### Crystals of space group Pmn2_1, calculated band gap and Poisson's ratio

The table below holds band gap and Poisson's ratio for 10 crystals of space group Pmn2_1. All values were calculated with PBEsol using VASP.

```
crystal,band gap (eV),Poisson's ratio
SiCN2,1.363,0.22
LiBiTeSe,0.752,0.29
FeTeS,0.274,0.21
In2SbAs,0.000,0.30
B2PN,0.176,0.15
In2PBr,0.827,0.29
LiAgH2,1.576,0.30
TiWO4,0.000,0.30
Ga2SbAs,0.000,0.25
Al2SbAs,0.749,0.27
```

Replacing one element down its group does not move the Poisson's ratio consistently: Al2SbAs 0.27, Ga2SbAs 0.25, In2SbAs 0.30. Band gap and Poisson's ratio show no consistent trend here.